Listed here are the defect formation energy and maximum gap near the Fermi level of 10 nitrogen vacancies in crystals that contain nitrogen. All values were obtained from PBEsol calculations run in Quantum ESPRESSO.

\begin{tabular}{lrrrr}
\hline
crystal & crystal structure & defect & defect formation energy (eV) & max. gap near the Fermi level (eV) \\
\hline
BC2N & P222\_1 & N vacancy, −0.8\% biaxial strain in the (010) plane, cell of 63 atoms & 5.01 & 1.117 \\
Sc3Al2N5 & R-3m & N vacancy (site 3 of 3), cell of 39 atoms & 3.45 & 0.203 \\
Sr4MgZnN4 & Cmmm & N vacancy (next to 1 Mg), cell of 29 atoms & 1.31 & 0.668 \\
AlGaInN3 & P3m1 & N vacancy (next to 3 Al and 1 Ga), cell of 35 atoms & 4.63 & 0.850 \\
ScGaN2 & R-3m & N vacancy, cell of 27 atoms & 3.43 & 0.755 \\
Si2GeN4 & Cc & N vacancy (site 1 of 4), cell of 27 atoms & 4.24 & 1.095 \\
Al5In3N8 & P3m1 & N vacancy (site 1 of 8), cell of 47 atoms & 4.15 & 0.516 \\
Ga2B3N5 & Cm & N vacancy (site 5 of 5), cell of 29 atoms & 4.75 & 1.519 \\
MgSiN2 & I-42d & N vacancy, cell of 31 atoms & 5.43 & 1.881 \\
ScAlInN3 & P3m1 & N vacancy (next to 3 Al and 3 In), cell of 23 atoms & 2.65 & 0.986 \\
\hline
\end{tabular}

- On the whole, defect formation energy increases along with maximum gap near the Fermi level: where the maximum gap near the Fermi level is larger, the defect formation energy is usually higher too.
- A counterexample is given by the N vacancy in ScAlInN3 and the N vacancy in Al5In3N8. Although the N vacancy in ScAlInN3 has the larger maximum gap near the Fermi level (0.986 eV against 0.516 eV), a lower defect formation energy is obtained for it (2.65 eV against 4.15 eV).
- This is also observed for the N vacancy in Sr4MgZnN4 and the N vacancy in Sc3Al2N5. Here, the N vacancy in Sr4MgZnN4 is found to have the larger maximum gap near the Fermi level of the two (0.668 eV, against 0.203 eV for the N vacancy in Sc3Al2N5), but a defect formation energy of 1.31 eV, which is lower than the 3.45 eV of the N vacancy in Sc3Al2N5.
- When only the 4 crystals that contain aluminium are considered, the mean maximum gap near the Fermi level is 0.639 eV. The rest average 1.172 eV.

The defect energies refer to neutral defects, with atoms exchanged with the pure elements.